**The volume per atom, net spin moment per atom and density of crystals of four elements**

The table lists the volume per atom, net spin moment per atom and density of 19 crystals of four elements. All values were calculated with LDA in SIESTA 5.4.2.

| crystal | structure | volume per atom (Å³) | net moment per atom (μB) | density (g/cm³) |
|---|---|---|---|---|
| Li4Co3NiO8 | R-3m | 7.724 | 0.062 | 5.26 |
| Li4Fe3NiO8 | R-3m | 7.763 | 0.257 | 5.11 |
| Li4Cr3NiO8 | R-3m | 8.215 | 0.625 | 4.68 |
| Ti2NbVO8 | Pmmm | 10.346 | 0.128 | 4.92 |
| NbVIr2O8 | Pmmm | 10.443 | 0.053 | 8.70 |
| Mn6SiSnC2 | P4/mmm | 10.576 | 0.539 | 7.86 |
| Fe3Co2Ni2W | Cmm2 | 10.711 | 0.882 | 11.37 |
| FeCoNiW | Cmme | 11.206 | 0.458 | 13.24 |
| NbVSn2O8 | Immm | 11.469 | 0.145 | 6.14 |
| FeRuBi2O6 | R3 | 11.662 | 0.383 | 9.55 |
| Sr2ZrRuO6 | I4/m | 12.478 | 0.192 | 6.17 |
| FeNiPdPt | Pmmm | 12.685 | 1.138 | 13.62 |
| V2CoPtSi4 | Pm | 12.814 | 0.000 | 7.58 |
| CdCoIrSi | P4mm | 13.189 | 0.000 | 12.33 |
| CoPdPtW | Pmmm | 13.434 | 0.000 | 16.82 |
| MnAg2SnS4 | I-42m | 21.762 | 0.561 | 4.94 |
| MnZnCdSe3 | Imm2 | 24.608 | 0.833 | 5.28 |
| Zr2HfVTe8 | P3m1 | 26.949 | 0.105 | 7.36 |
| MnZnCdTe3 | Imm2 | 30.207 | 0.833 | 5.64 |

Among the crystals, 5 contain vanadium. Their mean net spin moment per atom is 0.086 μB, against 0.483 μB for the rest. Knowing the net spin moment per atom of a crystal here says little about its density.